In the table below, 16 crystals that contain platinum are listed together with their degree of spin polarisation near the Fermi level and volume per atom, which were calculated with PBE using SIESTA. Slightly too large volumes, and therefore slightly too low densities, are usual for PBE. Calculations of this kind do not show whether all of these crystals can be made, and some of them exist only on paper.

```
crystal        structure  degree of spin polarisation (%)  volume per atom (Å³)
Ni5Pt               P2/m                             75.9                11.885
Fe4Co2NiPt          C2/m                             64.1                12.094
Fe3Ni2Pt          P4/mmm                             54.8                12.334
FeCoNiPt            P2/m                             59.8                12.588
Ni2CuPt            P-6m2                             70.6                12.661
Fe2NiPt             P2/m                             62.6                12.836
Fe4NiPd2Pt          C2/m                             56.9                13.326
Fe3PdPt             P4mm                             53.8                13.595
Cu2PtRh            I-4m2                             15.1                13.613
CoPt             WC type                             66.3                13.685
FeNiPdPt            P2/m                             66.8                13.689
CoPt           CsCl type                             87.8                13.708
NiPtRhRu            Pmmm                              9.6                13.722
FeNiAuPt            Pmmm                             69.4                14.329
NiPt3         Cu3Au type                             45.0                14.557
VPtSi       half-Heusler                             99.8                16.478
```

No clear relation between the volume per atom and the degree of spin polarisation near the Fermi level is seen in this table. Although the volume per atom of Fe3PdPt (13.595 Å³) is close to that of NiPtRhRu (13.722 Å³), their degree of spin polarisation near the Fermi level differs clearly: 53.8 % against 9.6 %.